The change in volume per atom, distance to the site's neighbours and maximum gap near the Fermi level of 10 point defects in crystals that contain lithium were computed with PBE. GPAW 26.7.0 was used for all runs, and the table shows the results.

| crystal | crystal structure | defect | change in volume (%) | mean distance to neighbours (Å) | max. gap near the Fermi level (eV) |
|---|---|---|---|---|---|
| NaLiC2 | C2 | Ba-doped, cell of 24 atoms | 8.82 | 3.1688 | 2.84 |
| Li3Sb | Fm-3m | 4.17% Pb | 4.49 | 2.9189 | 0.66 |
| Na2LiSc3S6 | P2/m | Sb-doped, cell of 24 atoms | 2.60 | 2.7648 | 0.44 |
| LiBr | rock salt | 6.25% Mn | 0.52 | 2.7603 | 2.16 |
| Li4BrCl3 | Cmmm | Se-doped, cell of 32 atoms | −0.27 | 2.6600 | 4.42 |
| LiYS2 | R-3m | 14.3% Ti | −2.47 | 2.5522 | 1.46 |
| Li5CuCl6 | P3m1 | Mg-doped, cell of 36 atoms | 2.75 | 2.5054 | 1.33 |
| Li3PSe4 | I-42m | Zn-doped, cell of 32 atoms | 0.08 | 2.4892 | 1.64 |
| Li2ZnSnS4 | I-4 | Ga-doped, cell of 32 atoms | −1.54 | 2.3227 | 2.14 |
| LiC | Immm | 25% Mg, −1.5% biaxial strain in the (100) plane | −3.13 | 2.1685 | 2.71 |

At the top of the range in distance to the site's neighbours is Ba-doped NaLiC2, with 3.1688 Å. At the bottom is LiC with 25% Mg, with 2.1685 Å. As a tendency, the change in volume per atom is larger in crystals whose distance to the site's neighbours is larger. Compare LiBr with 6.25% Mn with Mg-doped Li5CuCl6. The distance to the site's neighbours is 2.7603 Å for LiBr with 6.25% Mn and 2.5054 Å for Mg-doped Li5CuCl6. The change in volume per atom is 0.52 % for LiBr with 6.25% Mn and 2.75 % for Mg-doped Li5CuCl6, so it is smaller for the crystal with the larger distance to the site's neighbours. LiYS2 with 14.3% Ti and Zn-doped Li3PSe4 also break the trend. LiYS2 with 14.3% Ti has the larger distance to the site's neighbours (2.5522 Å against 2.4892 Å), but its change in volume per atom is smaller (−2.47 % against 0.08 %).